The table lists the formation energy, volume per atom and maximum atomic spin moment of 11 crystals of space group Pnma, all calculated with PBE+U in VASP 6.6.1.

| crystal | formation energy (eV/atom) | volume per atom (Å³) | max. spin moment of an atom (μB) |
|---|---|---|---|
| LiCrCO4 | -2.178 | 9.71 | 2.99 |
| ZnFeGeO4 | -1.857 | 11.89 | 3.75 |
| MnFeAuO4 | -1.137 | 12.02 | 4.26 |
| EuSc2O4 | -3.733 | 12.75 | 6.72 |
| CaFeGeO4 | -2.427 | 13.58 | 3.75 |
| TiTlCoO4 | -2.027 | 13.59 | 2.74 |
| RbCrAgO3 | -1.546 | 15.88 | 2.12 |
| GdCo2Ge | -0.339 | 16.23 | 6.98 |
| VTlAgO4 | -1.542 | 17.08 | 0.00 |
| EuMnSi | -0.140 | 22.93 | 6.72 |
| Gd3InP3 | -1.064 | 24.00 | 6.98 |

Crystals with a larger volume per atom mostly have a higher formation energy as well. An exception is CaFeGeO4 against ZnFeGeO4: CaFeGeO4 has the larger volume per atom of the two (13.58 Å³ against 11.89 Å³), yet its formation energy of -2.427 eV/atom is lower than that of ZnFeGeO4 (-1.857 eV/atom). At 24.00 Å³, the volume per atom of Gd3InP3 is the largest in the set. That of LiCrCO4, 9.71 Å³, is the smallest.